### Computed maximum zone-centre phonon frequency without LO shift and c-axis lattice thermal conductivity at 300 K of crystals of three elements

Calculations with r2SCAN in the unnamed plane-wave code yield the maximum zone-centre phonon frequency without LO shift and c-axis lattice thermal conductivity at 300 K for 7 crystals of three elements. These values make up the table. The column of mean atomic masses is taken from the formulas rather than computed.

```
crystal   structure  max. phonon at Γ, no LO shift (cm⁻¹)  mean atomic mass (u)  c-axis lattice thermal conductivity at 300 K (W/(m K))
Ga2In5N7        R3m                                 684.3                    58                                                   34.40
Ga3AlAs4        R3m                                 374.0                    67                                                   27.60
ScVO4        I4_1/a                                 838.9                    27                                                    4.13
AlGa4Sb5        R3m                                 325.2                    91                                                   26.93
CaMoO4       I4_1/a                                 894.8                    33                                                    3.22
Ga3In2P5      I-4m2                                 370.7                    59                                                   32.61
Ga3SbP2        P3m1                                 365.6                    65                                                   19.11
```

The maximum zone-centre phonon frequency without LO shift is highest for CaMoO4 (894.8 cm⁻¹). It is lowest for AlGa4Sb5 (325.2 cm⁻¹). As a rule, a higher maximum zone-centre phonon frequency without LO shift goes with a lower mean atomic mass, though the rule need not hold for every pair. The tendency does not hold for Ga3AlAs4 and Ga3In2P5. Although the maximum zone-centre phonon frequency without LO shift is higher for Ga3AlAs4, at 374.0 cm⁻¹ compared with 370.7 cm⁻¹, its mean atomic mass of 67 u is higher than the 59 u of Ga3In2P5.